**Crystals of space group P2_1 that contain germanium, computed lattice parameter a, density and lattice parameter b**

The table lists lattice parameter a, density and lattice parameter b for 10 crystals of space group P2_1 that contain germanium. All values were calculated with PET-OMAD-S in UPET.

```
crystal   a (Å)  density (g/cm³)   b (Å)
PtRuSiGe   4.77           11.909  4.7995
Ru2SiGe    4.75            9.339  4.7542
WMoGe2     4.95           11.649  4.9447
Re2SiGe    4.82           14.023  4.8162
CoIrSiGe   4.66           11.612  4.6117
IrMoGe2    5.00           12.158  4.8463
ScVSiGe    6.70            5.250  5.0428
Co2SiGe    4.47            8.094  4.4727
CoMoGe2    4.83            9.065  4.7191
TiPtSiGe   5.57            9.102  6.2620
```

TiPtSiGe has the largest lattice parameter b in the table, 6.2620 Å. The smallest lattice parameter b belongs to Co2SiGe, with 4.4727 Å. Crystals with a larger lattice parameter a mostly have a larger lattice parameter b as well. Compare CoMoGe2 and PtRuSiGe. For CoMoGe2, the lattice parameter a is 4.83 Å, for PtRuSiGe it is 4.77 Å. So the lattice parameter a of CoMoGe2 is larger. But the lattice parameter b of CoMoGe2, 4.7191 Å, is smaller than that of PtRuSiGe, 4.7995 Å. For the 3 crystals that contain cobalt, the lattice parameter b averages 4.6012 Å. For the remaining crystals it averages 5.0665 Å.

Some of these crystals exist only on paper. Calculations of this kind cannot tell which ones can be made.